**Table of work function, surface energy and density of states near the Fermi level for films that contain boron**

The table below lists work function, surface energy and density of states near the Fermi level for 9 films that contain boron, all calculated with LDA in GPAW 26.7.0.

```
crystal        crystal structure   film  work function (eV)  surface energy (J/m²)  DOS within 0.2 eV of the Fermi level (states/eV per atom)
MnFe3B2(110)                Fmm2  3.5 Å               4.669                  3.603                                                       1.03
TiB(001)                    Pnma  9.0 Å               3.902                  3.544                                                       0.74
CoB(001)                    Pnma  7.7 Å               5.405                  3.816                                                       0.70
Re2B(101)                 I4/mcm  8.7 Å               4.930                  3.742                                                       0.65
VBC(11-20)                 P-6m2  5.5 Å               5.291                  2.139                                                       0.57
AlRe2B2(110)                Cmmm  8.8 Å               5.099                  3.210                                                       0.56
LuNi2B2C(100)             I4/mmm  6.8 Å               4.589                  2.757                                                       0.48
MgTiB4(11-20)             P6/mmm  6.0 Å               4.663                  3.743                                                       0.44
MgB2(11-20)               P6/mmm  6.1 Å               4.585                  2.691                                                       0.29
```

Of the crystals listed, CoB(001) has the largest work function, 5.405 eV, and TiB(001) the smallest, 3.902 eV. No clear relation between work function and surface energy appears in this table.